For 11 sheets that contain selenium, the mean nearest-neighbour distance, layer spacing and interlayer binding energy were calculated with PET-OMAD-S+D3(BJ), using UPET, and are listed below.

```
crystal                             form  mean nearest-neighbour distance (Å)  layer spacing (Å)  binding energy of the two layers (J/m²)
In2SeS               parallel, S over Se                                 2.57               8.68                                     0.30
SiSeS            turned 180°, Se over Se                                 2.35               5.67                                     0.53
GaSe          parallel, Se over a hollow                                 2.43               7.70                                     0.47
MoSeS             turned 180°, Se over S                                 2.42               6.59                                     0.60
ZnSnSe2          turned 180°, Se over Se                                 2.53               8.26                                     0.36
InSe          parallel, Se over a hollow                                 2.63               8.06                                     0.49
MoSe2      turned 180°, Se over a hollow                                 2.50               6.15                                     0.82
GaInTeSe            parallel, Se over Te                                 2.61               8.80                                     0.33
ScSbTe2Se           parallel, Se over Te                                 2.81              10.39                                     0.44
GaInSe2             parallel, Se over Ga                                 2.54               7.91                                     0.48
ZrSeS             turned 180°, S over Zr                                 2.57               5.80                                     0.64
```

Of all entries, ScSbTe2Se has the largest mean nearest-neighbour distance (2.81 Å) and SiSeS the smallest mean nearest-neighbour distance (2.35 Å). The layer spacing and the mean nearest-neighbour distance tend to rise together: where the layer spacing is larger, the mean nearest-neighbour distance is mostly larger as well. The tendency does not hold for GaSe compared with ZrSeS. Although the layer spacing of GaSe is larger, at 7.70 Å against 5.80 Å, its mean nearest-neighbour distance of 2.43 Å is smaller than the 2.57 Å of ZrSeS.